**Density of states near the Fermi level and maximum atomic spin moment of point defects in crystals that contain niobium**

The table below lists the density of states near the Fermi level and maximum atomic spin moment of 9 point defects in crystals that contain niobium. I calculate all values with PBE in VASP. For the structures, I rely on relaxations done with PBEsol before the present calculations.

```
crystal     crystal structure                                                            defect  DOS within 0.4 eV of the Fermi level (states/eV per atom)  max. spin moment of an atom (μB)
NbCrWN3                  P3m1                                                            25% Sb                                                       0.48                              1.93
NbFeO4                   Cmmm  N-doped, +2% biaxial strain in the (001) plane, cell of 24 atoms                                                       0.31                              3.93
TaNbCo4                 F-43m                                        Hf-doped, cell of 24 atoms                                                       1.43                              0.30
NbFeCo3Cu3              P-4m2                                                          16.7% Zn                                                       0.89                              2.76
TiNb2VN4                P-3m1                                       V vacancy, cell of 31 atoms                                                       0.50                              0.84
Nb2W2CN3                   Pm                                        Mn-doped, cell of 24 atoms                                                       0.19                              2.44
NbCo4W                  F-43m                                         V-doped, cell of 24 atoms                                                       1.59                              0.69
TiNbCo4                 F-43m                                      Ti vacancy, cell of 23 atoms                                                       1.42                              0.05
NbCrMo2N4               P-6m2                                        Fe-doped, cell of 32 atoms                                                       0.40                              2.96
```

Crystals with a larger maximum atomic spin moment mostly have a lower density of states near the Fermi level, though not without exception. NbFeCo3Cu3 with 16.7% Zn and NbCrWN3 with 25% Sb go against this: NbFeCo3Cu3 with 16.7% Zn has the larger maximum atomic spin moment (2.76 μB against 1.93 μB), yet its density of states near the Fermi level is higher, 0.89 states/eV per atom against 0.48 states/eV per atom. Of the crystals in the table, 4 contain cobalt. Their mean maximum atomic spin moment is 0.95 μB, against 2.42 μB for the others.